**Calculated volume per atom, elastic constant C12 and elastic constant C44 of crystals of two elements**

We calculated the volume per atom, elastic constant C12 and elastic constant C44 of 10 crystals of two elements using MEAM as implemented in LAMMPS. The table below collects the values.

```
crystal             volume per atom (Å³)  C12 (GPa)  C44 (GPa)
Fe4Co3 (R3)                       11.532      179.5         55
MgAl (R-3m)                       19.884       32.3         26
MnNi3 (Cu3Au type)                11.289      143.4         93
NiPd (WC type)                    13.212      157.3         52
TiN (rock salt)                    9.521      140.7        167
AlPt (P2_13)                      14.502      149.5         58
FePd (CsCl type)                  13.134      359.6         93
CoNi3 (R-3m)                      10.958      136.4         81
V8Pt (I4/mmm)                     14.008      128.0         66
Al3Co (P4/mmm)                    14.093       92.1         52
```

The volume per atom and the elastic constant C44 tended to move in opposite directions in this table. A counterexample came from AlPt and NiPd: with 14.502 Å³ the volume per atom of AlPt was larger than the 13.212 Å³ of NiPd, but its elastic constant C44 of 58 GPa was higher than 52 GPa. The volume per atom ranged from 9.521 Å³ for TiN to 19.884 Å³ for MgAl. For the 3 crystals that contain aluminium, the average volume per atom was 16.160 Å³. The remaining crystals averaged 11.951 Å³.